**Calculated minimum direct gap, effective hole mass and effective electron mass of crystals of three elements**

The values in the table were not taken from experiment but calculated with PBE+D2 in Quantum ESPRESSO 7.5: they gave the minimum direct gap, effective hole mass and effective electron mass of 8 crystals of three elements.

| crystal | minimum direct gap (eV) | hole mass (mₑ) | electron mass (mₑ) |
|---|---|---|---|
| YAlN2 (P4/mmm) | 0.33 | 0.2 | 0.1 |
| Al3SbAs2 (P3m1) | 0.80 | 0.2 | 0.3 |
| Al4As3P (P-43m) | 1.30 | 0.3 | 0.3 |
| Al3As2P (P3m1) | 2.21 | 0.3 | 0.3 |
| Sc2Ge2S5 (P-3m1) | 0.87 | 0.6 | 0.4 |
| Sc2Ge2Se5 (P-3m1) | 0.74 | 0.8 | 0.2 |
| MoTeS (R3m) | 1.42 | 0.9 | 0.6 |
| Li7AgO4 (P-43m) | 2.72 | 1.8 | 0.6 |

When the crystals were compared by minimum direct gap and by effective electron mass, a larger minimum direct gap was mostly matched by a larger effective electron mass. Comparing Al3As2P with Sc2Ge2S5 gave a counterexample. The minimum direct gap of Al3As2P, 2.21 eV, was larger than that of Sc2Ge2S5, 0.87 eV, whereas its effective electron mass, 0.3 mₑ, was smaller than the 0.4 mₑ found for Sc2Ge2S5. Of all entries, Li7AgO4 had the largest minimum direct gap (2.72 eV) and YAlN2 the smallest minimum direct gap (0.33 eV).